Substitution energy and gap between filled and empty levels of sulfur-doped crystals

This entry recorded the substitution energy and gap between filled and empty levels of 11 sulfur-doped crystals. All values were calculated at the rev-vdW-DF2 level with VASP.

```
crystal     crystal structure                     defect  substitution energy (eV)  gap between filled and empty levels (eV)
AlBN2                      Cm  S-doped, cell of 36 atoms                     3.136                                     0.000
BiSeI                    Pnma  S-doped, cell of 24 atoms                     1.852                                     0.000
InBr                     Cmcm  S-doped, cell of 24 atoms                     1.362                                     0.000
InI                      Cmcm  S-doped, cell of 24 atoms                     1.180                                     0.000
GeSb2Se4                  R3m  S-doped, cell of 28 atoms                    -0.059                                     0.249
WMoTe3Se                 P3m1  S-doped, cell of 24 atoms                    -0.377                                     0.505
Mo4Te5Se3                  Pm  S-doped, cell of 24 atoms                    -0.399                                     0.543
WMo3Te6Se2               P3m1  S-doped, cell of 36 atoms                    -0.445                                     0.145
MoTe2                P6_3/mmc  S-doped, cell of 24 atoms                    -0.986                                     0.661
WTe2                 P6_3/mmc  S-doped, cell of 24 atoms                    -1.160                                     0.752
WMo3Te4Se4               P3m1  S-doped, cell of 48 atoms                    -1.204                                     0.265
```

No crystal in the table exceeded S-doped AlBN2 in substitution energy, which came to 3.136 eV, and none fell below S-doped WMo3Te4Se4, at -1.204 eV. The table showed a tendency for crystals of larger gap between filled and empty levels to have a lower substitution energy. An exception was S-doped WMoTe3Se: its gap between filled and empty levels of 0.505 eV was larger than the 0.145 eV of S-doped WMo3Te6Se2, yet its substitution energy, -0.377 eV, was higher than that of S-doped WMo3Te6Se2, -0.445 eV. The 6 crystals that contain tellurium had a mean substitution energy of -0.762 eV, the others a mean of 1.494 eV.

Defect energies were calculated for neutral defects, with atoms exchanged with the pure elements.